In this exercise we look at 10 crystals of three elements. Their density, volume per atom and minimum direct gap were calculated with LDA, using CP2K, and are listed in the table. Mean atomic masses come straight from the formula, not from the calculations. With LDA, volumes usually come out slightly smaller than measured, which makes the densities slightly too high.

```
crystal	structure	density (g/cm³)	volume per atom (Å³)	mean atomic mass (u)	minimum direct gap (eV)
ZrGeTe4	Cmc2_1	6.574	28.383	112.38	0.231
GaAlSb2	P-4m2	5.028	28.091	85.06	0.589
NaInTe2	I4/mcm	5.532	29.490	98.25	0.605
CsPbI3	cubic perovskite	5.202	46.018	144.16	0.911
GeAsSe	Pnna	5.250	23.882	75.51	1.281
YAl3N4	Pm-3m	4.649	10.086	28.23	1.419
MgZnTe2	P-4m2	4.757	30.096	86.22	1.558
MgZnSe2	Pmc2_1	4.314	23.831	61.91	1.681
PbTiO3	R3m	8.420	11.953	60.61	2.179
PbClF	P4/nmm	7.657	18.914	87.22	3.088
```

Of all the crystals listed, CsPbI3 has the largest volume per atom (46.018 Å³) and YAl3N4 the smallest (10.086 Å³). In most cases, a crystal with a higher mean atomic mass also has a larger volume per atom. ZrGeTe4 goes against this tendency. Its mean atomic mass is higher than that of MgZnTe2 (112.38 u against 86.22 u), yet its volume per atom, 28.383 Å³, is smaller than the 30.096 Å³ of MgZnTe2.